# Calculated effective hole mass and formation energy for crystals that contain boron

Here we look at 7 crystals that contain boron. Their effective hole mass and formation energy were calculated with PBE in GPAW and are given in the table.

| crystal | hole mass (mₑ) | formation energy (eV/atom) |
|---|---|---|
| B8Bi3SbAs4 (I-4m2) | 0.2 | 0.4261 |
| B8BiSb3As4 (I-4m2) | 0.2 | 0.2946 |
| AlBP2 (R3m) | 0.3 | −0.2304 |
| AlGaBP3 (P3m1) | 0.3 | −0.2434 |
| Cs4GaB3Se12 (P1) | 1.6 | −0.6381 |
| YAl3B2N6 (P3m1) | 0.8 | −0.7963 |
| Ba3Mg2CdB3O9F3 (R3) | 2.8 | −2.7756 |

On the whole, the effective hole mass goes down as the formation energy goes up: where the formation energy is higher, the effective hole mass tends to be smaller. Not every pair fits. Cs4GaB3Se12 has a formation energy of −0.6381 eV/atom and YAl3B2N6 one of −0.7963 eV/atom, so the formation energy of Cs4GaB3Se12 is higher, but the effective hole mass of Cs4GaB3Se12 is larger: 1.6 mₑ, compared with 0.8 mₑ for YAl3B2N6. The formation energy spans from −2.7756 eV/atom for Ba3Mg2CdB3O9F3 to 0.4261 eV/atom for B8Bi3SbAs4.